## Crystals of the CsCl type: formation energy, Fermi velocity and volume per atom

Here we collect 11 crystals of the CsCl type and list their formation energy, Fermi velocity and volume per atom. All values were calculated with LDA, using SIESTA.

| crystal | formation energy (eV/atom) | mean Fermi velocity (×10⁵ m/s) | volume per atom (Å³) |
|---|---|---|---|
| InTe | -0.11 | 8.11 | 27.2 |
| CdAu | -0.21 | 15.73 | 17.8 |
| InPd | -0.54 | 10.04 | 16.8 |
| TiNb | 0.05 | 4.17 | 16.4 |
| PdSi | -0.35 | 8.98 | 13.7 |
| ZnIr | -0.18 | 4.78 | 13.1 |
| VRu | -0.22 | 3.13 | 12.9 |
| ZnRh | -0.40 | 4.87 | 12.8 |
| ZnCo | -0.06 | 2.16 | 10.9 |
| MnSi | -0.48 | 4.25 | 10.4 |
| MnFe | 0.10 | 3.05 | 10.3 |

On the whole, Fermi velocity and volume per atom move in the same direction here. Crystals with a higher Fermi velocity mostly show a larger volume per atom. The tendency does not hold everywhere. Take ZnRh and TiNb: ZnRh has the higher Fermi velocity, 4.87 ×10⁵ m/s against 4.17 ×10⁵ m/s, but its volume per atom of 12.8 Å³ is smaller than the 16.4 Å³ of TiNb. The volume per atom runs from 10.3 Å³ for MnFe up to 27.2 Å³ for InTe. Consider ZnCo 10.9 Å³, ZnRh 12.8 Å³, ZnIr 13.1 Å³. One element is replaced by the next one down its group each time, and each time the volume per atom goes up.